## Table of formation energy and volume per atom for crystals that contain cadmium

Listed are 13 crystals that contain cadmium with their formation energy and volume per atom, all computed at the PET-OMat-S+D3(BJ) level in UPET.

| crystal | formation energy (eV/atom) | volume per atom (Å³) |
|---|---|---|
| CdHg3S4 (P3m1) | −0.3149 | 25.77 |
| Mg2CdHgSeS3 (Amm2) | −0.9102 | 24.68 |
| Zn4BeCdHg2Te4Se4 (Fmm2) | −0.3814 | 26.72 |
| Be2CdHgS4 (P3m1) | −0.6334 | 19.27 |
| Mg2Cd2HgTe2Se3 (P1) | −0.6146 | 30.13 |
| Zn2CdTe3 (P3m1) | −0.3604 | 30.27 |
| Cd6TeS5 (P31m) | −0.6185 | 26.61 |
| Cd2Ge2AsP3 (C2) | −0.0593 | 22.95 |
| MgZnCd2S4 (P3m1) | −0.9157 | 22.97 |
| CdI2 (P-3m1) | −0.8690 | 35.73 |
| MgZn3Cd2Se6 (P31m) | −0.6939 | 25.13 |
| CdCu2SiTe4 (Ama2) | −0.0712 | 27.44 |
| MgZnCd2Te4 (P3m1) | −0.4608 | 32.60 |

The volume per atom ranges from 19.27 Å³ for Be2CdHgS4 to 35.73 Å³ for CdI2. No clear link between formation energy and volume per atom appears here.